Computed band gap and elastic constant C11 for crystals that contain zinc

We calculate the band gap and elastic constant C11 of 8 crystals that contain zinc with PBE+D3(BJ), using CP2K 2026.2, and collect the results in the table below.

```json
[
  {"crystal": "ZnPb3S4 (R-3m)", "band gap (eV)": 0.158, "C11 (GPa)": 71.1},
  {"crystal": "ZnTe (wurtzite)", "band gap (eV)": 1.233, "C11 (GPa)": 82.3},
  {"crystal": "Mg4ZnO5 (I4/m)", "band gap (eV)": 3.012, "C11 (GPa)": 289.8},
  {"crystal": "ZnSe (wurtzite)", "band gap (eV)": 1.279, "C11 (GPa)": 100.9},
  {"crystal": "ZnAg (CsCl type)", "band gap (eV)": 0.000, "C11 (GPa)": 119.7},
  {"crystal": "LiZnAs (half-Heusler)", "band gap (eV)": 0.749, "C11 (GPa)": 110.6},
  {"crystal": "Zn3SeS2 (I-4m2)", "band gap (eV)": 1.711, "C11 (GPa)": 121.9},
  {"crystal": "ZnSnN2 (R3m)", "band gap (eV)": 0.000, "C11 (GPa)": 235.6}
]
```

ZnAg and Zn3SeS2 have nearly the same elastic constant C11 (119.7 GPa and 121.9 GPa), but their band gap differs clearly (0.000 eV against 1.711 eV). We find no clear connection between the elastic constant C11 and the band gap of these crystals.